The table lists electron affinity and surface energy for 15 films that contain sulfur, all calculated with LDA in VASP.

| crystal | crystal structure | film | electron affinity (eV) | surface energy (J/m²) |
|---|---|---|---|---|
| NaNbSeS(11-20) | P-6m2 | 8.5 Å | 3.790 | 1.44 |
| KMo3S3(0001) | P6_3/m | 4.4 Å | 4.250 | 1.23 |
| ZnS(10-10) | P6_3mc | 4.3 Å | 4.364 | 1.01 |
| BaS(110) | rock salt | 4.4 Å | 1.762 | 0.65 |
| K2PtS2(010) | Immm | 10.3 Å | 4.092 | 0.63 |
| Zn4SeS3(11-20) | P3m1 | 5.7 Å | 3.686 | 0.58 |
| Ga2S3(110) | Imm2 | 13.7 Å | 4.419 | 0.58 |
| MgZn4S5(11-20) | R3m | 3.8 Å | 3.491 | 0.53 |
| Mg3ZnS4(110) | P4/mmm | 10.2 Å | 4.056 | 0.52 |
| Na2S(110) | antifluorite | 11.3 Å | 2.634 | 0.49 |
| ZnCdHgS3(010) | Imm2 | 7.9 Å | 4.657 | 0.48 |
| NaAg2SbS4(100) | I-42m | 6.1 Å | 4.074 | 0.42 |
| Ge5Te4S(010) | Cm | 8.1 Å | 4.295 | 0.40 |
| MgHgS2(11-20) | R3m | 4.1 Å | 3.806 | 0.40 |
| Cd2TeS(11-20) | P3m1 | 8.6 Å | 4.241 | 0.29 |

For this set, surface energy shows no obvious dependence on electron affinity. ZnS(10-10) and Ge5Te4S(010) have nearly the same electron affinity (4.364 eV and 4.295 eV), but their surface energy differs clearly: 1.01 J/m² against 0.40 J/m².